The minimum optical phonon frequency and volume per atom of crystals of three elements

The values in the table were not taken from experiment but calculated with SevenNet-0 in SevenNet: they gave the minimum optical phonon frequency and volume per atom of 11 crystals of three elements. Only the mean atomic mass was independent of the calculations, being fixed by the formula of each crystal.

```
crystal          structure  mean atomic mass (u)  min. optical phonon at Γ (cm⁻¹)  volume per atom (Å³)
HfTi6N7               C2/m                    40                              113                  9.94
VCrNi8                P4/m                    57                              135                 10.93
PbTiO3                Amm2                    61                               54                 13.02
Al3CoRu2              Cmmm                    57                               85                 13.08
BaTiO3    cubic perovskite                    47                             -247                 13.14
RuWMo2             Heusler                   119                               75                 15.55
Mg2Ni2Sn            P4/mbm                    57                               35                 16.57
LiSc2Rh            Heusler                    50                               46                 17.78
In2CuAu3              P4mm                   147                               34                 18.69
LiAuCl2               R-3m                    69                              -67                 19.57
KNbSe3                 R3m                    74                               39                 28.28
```

The minimum optical phonon frequency was highest for VCrNi8 and lowest for BaTiO3, with values of 135 cm⁻¹ and -247 cm⁻¹. When the crystals were compared by volume per atom and by minimum optical phonon frequency, a larger volume per atom was mostly matched by a lower minimum optical phonon frequency.

For KNbSe3 compared with BaTiO3, the tendency was reversed. The volume per atom was 28.28 Å³ against 13.14 Å³, while the minimum optical phonon frequency was 39 cm⁻¹ against -247 cm⁻¹, so KNbSe3 had the larger volume per atom and still the higher minimum optical phonon frequency. For Al3CoRu2 and BaTiO3, the volume per atom hardly differed (13.08 Å³ against 13.14 Å³), yet the minimum optical phonon frequency was 85 cm⁻¹ for the first and -247 cm⁻¹ for the second. Some phonon frequencies in the table were given with a minus sign. By convention this marked them as imaginary, and an imaginary frequency showed that the structure was not stable in this form.